# Table of volume per atom and density for crystals that contain palladium

For this exercise we computed the volume per atom and density of 19 crystals that contain palladium with PBEsol, using the unnamed plane-wave code, and collected the results in the following table. The mean atomic mass is included for comparison. It follows from the formula rather than from any calculation.

```
crystal      structure  volume per atom (Å³)  density (g/cm³)  mean atomic mass (u)
PdS2              Pbca                 18.82             5.02                  56.8
Sr4MnPdO6         C2/m                 14.50             5.80                  50.7
Ti2ZnPd         P4/mmm                 15.12             7.35                  66.9
Ni2Pd2Si3Ge         Pm                 13.57             7.45                  60.9
PdTe            P4_2/m                 23.66             8.21                 117.0
PdO           P4_2/mmc                 12.29             8.27                  61.2
CaPd5           P6/mmm                 17.49             9.05                  95.4
Y2AlGaPd8         Cmmm                 17.02             9.16                  93.8
AuPdSiSb          P3m1                 19.16             9.82                 113.3
Pd6Si2Ge           P-6                 14.16            10.00                  85.3
ZnPd5Se         P4/mmm                 15.23            10.53                  96.6
Cu2AuPdSn2      P4/nmm                 16.99            10.88                 111.3
AlPd7           I4/mmm                 14.37            11.15                  96.5
In2AuPd2          P3m1                 18.89            11.24                 127.9
NiAuPd4Sn2        Pmmm                 15.55            12.26                 114.8
Fe3Ni5PdPt3       Pmmm                 12.32            12.95                  96.1
Ag2AuPd          P-6m2                 16.18            13.32                 129.8
Pd3Pt            P-6m2                 14.73            14.50                 128.6
FePdPt2         P4/mmm                 14.23            16.11                 138.1
```

The density ranges from 5.02 g/cm³ for PdS2 up to 16.11 g/cm³ for FePdPt2. As a rule, though not without exceptions, the crystals whose density is higher are also those whose mean atomic mass is higher.

You can see an exception in Fe3Ni5PdPt3 and PdTe: Fe3Ni5PdPt3 has the higher density of the two, 12.95 g/cm³ compared with 8.21 g/cm³, and still its mean atomic mass (96.1 u) is lower than that of PdTe (117.0 u). For PdTe, the heavier atoms are outweighed by the room they take up, with a volume per atom of 23.66 Å³ against 12.32 Å³ for Fe3Ni5PdPt3. Dividing mass by volume per atom then gives PdTe the lower density.